The following table reports calculated values of the minimum optical phonon frequency, maximum zone-centre phonon frequency without LO shift and density for 11 crystals that contain calcium, obtained at the PET-OMat-S level in UPET 0.3.1. Only the mean atomic mass is independent of the calculations, being determined by the formula alone.

| crystal | structure | min. optical phonon at Γ (cm⁻¹) | max. phonon at Γ, no LO shift (cm⁻¹) | density (g/cm³) | mean atomic mass (u) |
|---|---|---|---|---|---|
| CaZrPt4 | F-43m | 13.29 | 240 | 13.83 | 151.94 |
| CaCdPt2 | Heusler | 61.08 | 222 | 11.64 | 135.66 |
| CaTaTe3 | P6_3/mmc | -116.96 | 165 | 6.67 | 120.77 |
| CaTe | NiAs type | 79.64 | 240 | 4.19 | 83.84 |
| Ca6BiSbN2 | Fm-3m | 77.34 | 404 | 4.24 | 59.92 |
| Ca2SbCl | P3m1 | 62.04 | 230 | 2.83 | 59.34 |
| Ca2SnPbO6 | I4/m | -188.28 | 680 | 6.05 | 50.21 |
| Ca2ZnGe3H2 | Pm | 73.51 | 1242 | 4.26 | 45.68 |
| CaMgGe | half-Heusler | 193.76 | 213 | 2.90 | 45.67 |
| Ca3SeS2 | P-3m1 | 104.69 | 297 | 2.99 | 43.89 |
| Ca2MnPbO6 | I4/m | -164.82 | 651 | 5.80 | 43.83 |

At one end of the range of minimum optical phonon frequencies stands CaMgGe with 193.76 cm⁻¹, at the other Ca2SnPbO6 with -188.28 cm⁻¹. In most of these crystals a higher minimum optical phonon frequency is matched by a lower density, although this holds as a tendency rather than a rule.

A counterexample is provided by CaZrPt4, whose minimum optical phonon frequency is higher than that of Ca2SnPbO6 (13.29 cm⁻¹ against -188.28 cm⁻¹) while its density is higher (13.83 g/cm³ against 6.05 g/cm³). A similar exception appears for CaCdPt2 and Ca2MnPbO6. Here CaCdPt2 shows the higher minimum optical phonon frequency (61.08 cm⁻¹ versus -164.82 cm⁻¹), and yet the density of CaCdPt2, 11.64 g/cm³, is higher than the 5.80 g/cm³ obtained for Ca2MnPbO6. The comparison of CaCdPt2 and Ca2SbCl is instructive: their minimum optical phonon frequencies, 61.08 cm⁻¹ and 62.04 cm⁻¹, nearly coincide, yet their densities of 11.64 g/cm³ and 2.83 g/cm³ are clearly apart. In the table of phonon frequencies, negative values denote imaginary frequencies, and their presence indicates that the structure is not stable in this form. It should be kept in mind that such calculations cannot establish whether every one of these crystals can actually be made, and some are known only on paper.